## Results for crystals that contain selenium: band gap, effective electron mass and effective hole mass

The table lists 9 crystals that contain selenium with their band gap, effective electron mass and effective hole mass. We calculated these values with MGGAC, using VASP. Before computing these properties, we relaxed each structure with r2SCAN. The mean atomic mass follows from the composition. It is not an output of the calculations.

| crystal | band gap (eV) | electron mass (mₑ) | mean atomic mass (u) | hole mass (mₑ) |
|---|---|---|---|---|
| Na2Al2SeS3 (C2) | 4.829 | 0.387 | 34 | 1.9 |
| Mg4BeSe5 (I-4) | 4.245 | 0.416 | 50 | 0.6 |
| Zn4BeSe5 (I-4) | 3.206 | 0.195 | 67 | 0.4 |
| Zn2AlAgSe2S2 (Fmm2) | 2.561 | 0.228 | 61 | 1.1 |
| Al2Au2SeS3 (C2) | 2.522 | 0.495 | 78 | 0.8 |
| Zn2AlAgSe4 (I-42m) | 2.415 | 0.188 | 73 | 0.6 |
| BeCd4Se5 (I-4) | 2.235 | 0.177 | 85 | 0.4 |
| BeCd2Se3 (P3m1) | 2.149 | 0.206 | 78 | 0.5 |
| Cd5Se4S (R3m) | 1.756 | 0.159 | 91 | 0.4 |

- At 0.495 mₑ, Al2Au2SeS3 shows the largest effective electron mass of the set. Cd5Se4S shows the smallest, with 0.159 mₑ.
- Crystals with a larger effective electron mass tend to have a larger effective hole mass. The trend is not strict.
- Compare Mg4BeSe5 with Zn2AlAgSe2S2. The effective electron mass is larger for Mg4BeSe5 (0.416 mₑ against 0.228 mₑ). The effective hole mass is smaller for Mg4BeSe5 (0.6 mₑ against 1.1 mₑ).
- The 3 crystals that contain cadmium have a mean effective electron mass of 0.181 mₑ. The remaining crystals average 0.318 mₑ.